The maximum atomic spin moment and gap between filled and empty levels of 17 point defects in crystals that contain oxygen were calculated with HSE06 in VASP 6.6.1, and the results are collected in the following table. Prior to these calculations, all structures were relaxed with r2SCAN.

```
crystal     crystal structure                                     defect  max. spin moment of an atom (μB)  gap between filled and empty levels (eV)
LaYH6O6                   P-6  H vacancy (site 2 of 2), cell of 27 atoms                             0.720                                     2.550
AlCuO2                   R-3m                 Cd-doped, cell of 28 atoms                             0.181                                     0.000
LaAsO4                 I4_1/a                 Ge-doped, cell of 24 atoms                             0.208                                     0.358
ZrTi2Pb3O9                 Pm                                    5.56% N                             0.528                                     1.138
GeNi2O4                spinel                 Pb-doped, cell of 28 atoms                             1.710                                     1.955
HfTiO4               P2_12_12                 Ga-doped, cell of 24 atoms                             0.282                                     0.000
CrGaO3                    R3c        Ga-on-Cr antisite, cell of 40 atoms                             2.900                                     4.397
ZnAlNO                 Pmc2_1                 As-doped, cell of 32 atoms                             0.323                                     0.955
MgZn3O4                  P3m1                 Mn-doped, cell of 32 atoms                             4.498                                     1.938
ScAlO3                    R3c                                     25% Zr                             0.557                                     0.000
InGaZnO4                  R3m                 Cr-doped, cell of 28 atoms                             2.921                                     3.144
GaInO3               P6_3/mmc                 Hg-doped, cell of 40 atoms                             0.151                                     0.000
SrHfO3                 I4/mcm                 Na-doped, cell of 30 atoms                             0.107                                     0.000
La2O3                   P-3m1                                   5.56% Si                             0.489                                     0.671
Na3ClO                  Pm-3m                 Se-doped, cell of 40 atoms                             0.245                                     0.440
SrZrO3                   Pnma                 In-doped, cell of 40 atoms                             0.128                                     0.000
Ca2SiO4                I4/mmm                 Sb-doped, cell of 35 atoms                             0.398                                     1.097
```

A larger gap between filled and empty levels is, for most entries, accompanied by a larger maximum atomic spin moment. Se-doped Na3ClO and ScAlO3 with 25% Zr run counter to this tendency. With 0.440 eV, Se-doped Na3ClO has a larger gap between filled and empty levels than ScAlO3 with 25% Zr with 0.000 eV, but a smaller maximum atomic spin moment: 0.245 μB compared with 0.557 μB. The largest maximum atomic spin moment in the table belongs to Mn-doped MgZn3O4 (4.498 μB), the smallest maximum atomic spin moment to Na-doped SrHfO3 (0.107 μB). The mean maximum atomic spin moment is 2.581 μB for the 3 crystals that contain zinc and 0.615 μB for all other crystals in the table.